**Calculated change in volume per atom, distance to the site's neighbours, density of states near the Fermi level and substitution energy of boron-doped crystals**

We calculate the change in volume per atom, distance to the site's neighbours, density of states near the Fermi level and substitution energy of 9 boron-doped crystals with PBE, using VASP, and collect the values in the table below.

```
crystal    crystal structure                     defect  change in volume (%)  mean distance to neighbours (Å)  DOS within 0.4 eV of the Fermi level (states/eV per atom)  substitution energy (eV)
SiC                       Cm  B-doped, cell of 30 atoms                 1.102                           1.9127                                                        0.1                     -1.92
WSiC2                    R3m  B-doped, cell of 28 atoms                 0.777                           2.0902                                                        0.4                      0.52
TaC              zinc blende  B-doped, cell of 32 atoms                 0.636                           2.1563                                                        0.4                      1.12
SiGe2Sn                  R3m  B-doped, cell of 28 atoms                -3.589                           2.1873                                                        0.1                      1.07
NbMoCN                  P3m1  B-doped, cell of 36 atoms                 0.429                           2.2090                                                        0.4                      0.12
TaNbN2                 P-6m2  B-doped, cell of 36 atoms                 0.625                           2.2175                                                        0.3                      1.48
ZrHfTiN3                P3m1  B-doped, cell of 24 atoms                 1.602                           2.2908                                                        0.3                      2.36
Mg6SnPbO2              Fm-3m  B-doped, cell of 30 atoms                 3.316                           2.2920                                                        0.3                      6.19
Zr2Hf2CN3               R-3m  B-doped, cell of 32 atoms                 1.175                           2.3206                                                        0.3                      2.19
```

The substitution energy ranges from -1.92 eV for B-doped SiC to 6.19 eV for B-doped Mg6SnPbO2. Where the distance to the site's neighbours is larger, the substitution energy is mostly higher too. An exception is B-doped NbMoCN: its distance to the site's neighbours of 2.2090 Å is larger than that of B-doped TaC (2.1563 Å), while its substitution energy of 0.12 eV is lower than that of B-doped TaC (1.12 eV). Although B-doped ZrHfTiN3 and B-doped Mg6SnPbO2 share almost the same distance to the site's neighbours (2.2908 Å and 2.2920 Å), their substitution energy is clearly different, 2.36 eV and 6.19 eV. For the crystals that contain carbon, 5 in number, the mean substitution energy is 0.41 eV, while the remaining crystals average 2.77 eV. Defect energies refer to neutral defects, with atoms exchanged with the pure elements.